Table of density and maximum zone-centre phonon frequency without LO shift for crystals that contain tantalum

In this exercise we look at 9 crystals that contain tantalum. Their density and maximum zone-centre phonon frequency without LO shift were calculated with SevenNet-l3i5, using SevenNet, and are listed in the table.

| crystal | density (g/cm³) | max. phonon at Γ, no LO shift (cm⁻¹) |
|---|---|---|
| Sr2ScTaO6 (Pmm2) | 6.0 | 768.7 |
| Ta2C (CdI2 type) | 14.7 | 686.5 |
| NaTa2HO6 (R3) | 6.3 | 1188.1 |
| TaRuO4 (Cmmm) | 8.4 | 698.4 |
| Sr2LaTaO6 (Pmm2) | 5.5 | 754.4 |
| TaRuCN (P6_3mc) | 10.7 | 626.0 |
| Ta2CuO6 (P-42_1m) | 8.2 | 865.8 |
| TiTaNbSi6 (P2) | 6.2 | 396.3 |
| Na2TaBr6 (Fm-3m) | 4.1 | 211.0 |

Sorting by maximum zone-centre phonon frequency without LO shift does not bring the density into any recognisable order for this set. With almost equal maximum zone-centre phonon frequency without LO shift, 686.5 cm⁻¹ for Ta2C and 698.4 cm⁻¹ for TaRuO4, the two crystals still differ clearly in density, 14.7 g/cm³ against 8.4 g/cm³.

Some of the crystals here exist only on paper, and calculations such as these do not reveal which of them can be made.